The table below lists the electronic permittivity and minimum direct gap of 12 crystals of two elements, calculated with PBE+D3 in VASP 6.6.1.

| crystal | electronic relative permittivity | minimum direct gap (eV) |
|---|---|---|
| MgF2 (fluorite) | 2.096 | 6.94 |
| NaCl (rock salt) | 2.503 | 5.10 |
| BeCl2 (Ibam) | 2.575 | 6.81 |
| NaBr (rock salt) | 2.876 | 4.19 |
| NaI (rock salt) | 3.430 | 3.74 |
| BeCl2 (CdI2 type) | 3.503 | 6.25 |
| AlN (wurtzite) | 4.515 | 4.18 |
| BaS (rock salt) | 4.805 | 2.30 |
| AlN (rock salt) | 5.129 | 5.64 |
| MgTe (wurtzite) | 5.490 | 2.54 |
| BP (zinc blende) | 9.184 | 3.42 |
| GaP (zinc blende) | 10.474 | 1.74 |

Of all entries, GaP has the highest electronic permittivity (10.474) and MgF2 the lowest (2.096). Across the table, electronic permittivity and minimum direct gap tend to move in opposite directions: where the electronic permittivity is higher, the minimum direct gap is mostly smaller. Compared with NaI, AlN (rock salt) has the higher electronic permittivity (5.129 against 3.430), but its minimum direct gap, 5.64 eV, is larger than the 3.74 eV of NaI. Averaged over the 3 crystals that contain chlorine, the electronic permittivity is 2.860, compared with 5.333 for the rest.